The values of maximum shift of a host atom and outward shift of the neighbours shown here for 11 point defects in crystals that contain nitrogen come from r2SCAN calculations carried out in the unnamed plane-wave code.

```
crystal     crystal structure                                                                                defect  max. shift of a host atom (Å)  mean outward shift of neighbours (Å)
ZrHf3Nb4N8              P-6m2                                   N vacancy (next to 3 Hf and 3 Nb), cell of 31 atoms                          0.049                                 0.004
TaNbVN3                   P-6                                                    V-on-Ta antisite, cell of 36 atoms                          0.049                                -0.037
Zr2Hf2N3                  R3m  Hf vacancy (3-fold site), −0.8% biaxial strain in the (0001) plane, cell of 27 atoms                          0.108                                 0.053
TaWN2                    Pmm2                                            Ta vacancy (site 2 of 2), cell of 23 atoms                          0.119                                 0.103
Zr3HfN4                  C2/m                                            Zr vacancy (site 1 of 3), cell of 31 atoms                          0.119                                 0.088
Hf3Ti3N4O6               Amm2                             Hf-on-Ti antisite (next to 2 N and 4 O), cell of 48 atoms                          0.123                                 0.075
Sc3Ga2InN6               P3m1                                            Ga vacancy (site 1 of 2), cell of 47 atoms                          0.161                                 0.127
TaNb3VN5                 P3m1                                            Nb vacancy (site 3 of 3), cell of 39 atoms                          0.162                                 0.068
Y3Sc4N7                  C2/m                                             Y vacancy (site 1 of 2), cell of 41 atoms                          0.236                                 0.159
AlInSbN                  P3m1                                                   Sb-on-Al antisite, cell of 36 atoms                          0.260                                -0.042
AlGa2As2N                  Pm                                           Al vacancy (next to 4 As), cell of 23 atoms                          0.529                                -0.296
```

Across these crystals, the outward shift of the neighbours and the maximum shift of a host atom do not appear to be related in any obvious way. Of the crystals in the table, 3 contain niobium. Their mean maximum shift of a host atom is 0.087 Å, while that of the others is 0.207 Å.